**Density of states near the Fermi level, mean nearest-neighbour distance and surface energy of films that contain tin**

This entry collects density of states near the Fermi level, mean nearest-neighbour distance and surface energy for 13 films that contain tin. None of the values is measured: I calculated all of them in the unnamed code with PBEsol.

| crystal | crystal structure | film | DOS within 0.2 eV of the Fermi level (states/eV per atom) | mean nearest-neighbour distance (Å) | surface energy (J/m²) |
|---|---|---|---|---|---|
| SnTeSe(11-20) | P3m1 | 4.1 Å | 0.65 | 2.74 | 0.4 |
| SnPb3(0001) | P6_3/mmc | 8.5 Å | 0.91 | 3.36 | 0.5 |
| Si3Ge3Sn2C2(11-20) | R3m | 5.6 Å | 0.33 | 2.14 | 0.6 |
| NiIrSn4(101) | P4/mmm | 10.9 Å | 0.33 | 2.68 | 0.8 |
| Cu2AuSn3(100) | C2/m | 10.9 Å | 0.43 | 2.62 | 0.8 |
| CuAgSn(001) | I4/mmm | 13.3 Å | 0.45 | 2.69 | 0.9 |
| ThCo2Sn2(100) | P4/nmm | 4.4 Å | 0.93 | 2.47 | 1.1 |
| La2Ni2Sn(100) | P4/mbm | 3.7 Å | 1.10 | 2.50 | 1.2 |
| WGeSn(100) | C2/m | 8.6 Å | 0.62 | 2.73 | 1.3 |
| ZrTiSn2(100) | Pmn2_1 | 4.2 Å | 0.90 | 2.81 | 1.3 |
| Mn3Sn(0001) | P6_3/mmc | 6.4 Å | 1.32 | 2.53 | 2.0 |
| ZrHfSn(10-10) | P-62m | 6.7 Å | 1.42 | 2.89 | 2.0 |
| Ti3Sn(10-11) | P6_3/mmc | 6.9 Å | 1.46 | 2.68 | 2.1 |

I see a general tendency for the density of states near the Fermi level to be higher in crystals whose surface energy is higher. The density of states near the Fermi level of CuAgSn(001) is lower than that of SnPb3(0001) (0.45 states/eV per atom against 0.91 states/eV per atom), even though CuAgSn(001) has the higher surface energy (0.9 J/m² against 0.5 J/m²). Another case that does not fit is NiIrSn4(101) compared with SnTeSe(11-20). With 0.8 J/m² against 0.4 J/m², NiIrSn4(101) has the higher surface energy, and still its density of states near the Fermi level of 0.33 states/eV per atom is lower than the 0.65 states/eV per atom I obtain for SnTeSe(11-20).